The table lists 6 films with (11-20) faces with their density of states near the Fermi level and work function. We calculate all values with LDA in VASP. The geometries are those relaxed with PBEsol, not with the method used for the values.

\begin{tabular}{lrrrr}
\hline
crystal & crystal structure & film & DOS within 0.2 eV of the Fermi level (states/eV per atom) & work function (eV) \\
\hline
Ba2Ag2CS(11-20) & P-6m2 & 4.3 Å & 0.718 & 2.8 \\
SrAl2(11-20) & P6/mmm & 6.9 Å & 0.880 & 3.7 \\
V2C(11-20) & CdI2 type & 7.2 Å & 0.766 & 4.0 \\
LaGa2(11-20) & P6/mmm & 10.7 Å & 0.896 & 4.1 \\
Re3N(11-20) & P-6m2 & 4.2 Å & 1.114 & 4.8 \\
NiCu(11-20) & R-3m & 6.2 Å & 1.225 & 4.9 \\
\hline
\end{tabular}

Crystals with a larger work function mostly have a higher density of states near the Fermi level as well. SrAl2(11-20) has a work function of 3.7 eV and a density of states near the Fermi level of 0.880 states/eV per atom. V2C(11-20) has a larger work function, 4.0 eV. Its density of states near the Fermi level, 0.766 states/eV per atom, is nonetheless lower. This pair goes against the trend. The work function ranges from 2.8 eV for Ba2Ag2CS(11-20) to 4.9 eV for NiCu(11-20).